Exercise: minimum direct gap, volume per atom and formation energy for a set of crystals of three elements

Consider the following 14 crystals of three elements. Their minimum direct gap, volume per atom and formation energy were calculated using VASP 6.6.1 at the PBE level, and the results are given in the table.

| crystal | structure | minimum direct gap (eV) | volume per atom (Å³) | formation energy (eV/atom) |
|---|---|---|---|---|
| InBN2 | P-4m2 | 0.68 | 10.19 | 0.065 |
| Cs3NaH4 | Pmmm | 1.67 | 28.72 | -0.088 |
| Pb5Te4S | R3m | 0.95 | 44.24 | -0.277 |
| Pb6Te5O | C2/m | 0.67 | 33.15 | -0.435 |
| Al5As4P | Imm2 | 1.46 | 22.97 | -0.513 |
| KLiO | half-Heusler | 2.56 | 16.78 | -1.050 |
| Na3LiI4 | R-3m | 3.67 | 32.87 | -1.346 |
| Ca4Te3Se | Pm-3m | 1.65 | 31.20 | -1.720 |
| ScInO3 | P2/m | 1.40 | 12.22 | -2.397 |
| HfSnO4 | P2_12_12 | 2.81 | 12.38 | -2.575 |
| HfSiO4 | P2_1 | 4.69 | 21.31 | -3.046 |
| Hf2TiO6 | P-3m1 | 1.94 | 10.41 | -3.230 |
| La3LuO6 | R-3 | 3.91 | 17.27 | -3.529 |
| Sr3HfF10 | Pmmm | 5.24 | 13.89 | -3.788 |

As a general tendency, where the minimum direct gap is larger, the formation energy is lower. Compare Cs3NaH4 with ScInO3: Cs3NaH4 has the larger minimum direct gap, 1.67 eV as against 1.40 eV, and yet its formation energy (-0.088 eV/atom) is higher than that of ScInO3 (-2.397 eV/atom). Comparing Na3LiI4 with Hf2TiO6 gives another exception. Although Na3LiI4 has the larger minimum direct gap, at 3.67 eV against 1.94 eV, its formation energy of -1.346 eV/atom is higher than the -3.230 eV/atom found for Hf2TiO6. The highest formation energy in the table belongs to InBN2, at 0.065 eV/atom, and the lowest to Sr3HfF10, at -3.788 eV/atom.